We calculated the density, mean nearest-neighbour distance and Fermi velocity of 14 crystals of space group F-43m. The method was PBE, and the program was SIESTA. The results are in the table. We did not calculate the mean atomic mass. We read it off the chemical formula. Volumes from PBE are usually slightly above measured ones, which makes densities slightly low.

```
crystal   density (g/cm³)  mean atomic mass (u)  mean nearest-neighbour distance (Å)  mean Fermi velocity (×10⁵ m/s)
MnCoRuSi            8.257                 60.76                                2.513                             1.7
ScHfGaAu           10.462                122.53                                2.934                             2.1
AlNiAgRu            8.592                 73.65                                2.644                             2.5
LuYZnOs            10.740                129.87                                2.966                             5.3
AlNi2Ag             7.865                 63.06                                2.586                             5.3
K2InTl              4.786                 99.35                                3.551                             5.5
LuYCuOs            11.046                129.41                                2.935                             5.6
NiCuPdSn            9.706                 86.84                                2.682                             6.5
TaWMo2             14.051                139.17                                2.775                             7.2
InNiCu2             9.003                 75.15                                2.621                             8.0
LiMgPtSn            8.271                 86.26                                2.823                             9.6
LiMgPdSn            6.075                 64.09                                2.834                             9.7
MgGaAgPt            9.850                 99.24                                2.791                            10.1
AlCu2Ag             7.753                 65.49                                2.631                            12.4
```

K2InTl had the largest mean nearest-neighbour distance in the table, 3.551 Å. MnCoRuSi had the smallest, 2.513 Å. We saw a tendency in the table. Where the mean atomic mass was higher, the mean nearest-neighbour distance was mostly larger too. An exception appeared with NiCuPdSn. Its mean atomic mass of 86.84 u exceeded the 64.09 u of LiMgPdSn. Its mean nearest-neighbour distance of 2.682 Å was nonetheless smaller than that of LiMgPdSn, which was 2.834 Å. K2InTl and MgGaAgPt had nearly the same mean atomic mass, 99.35 u and 99.24 u. Their mean nearest-neighbour distance differed clearly: 3.551 Å against 2.791 Å.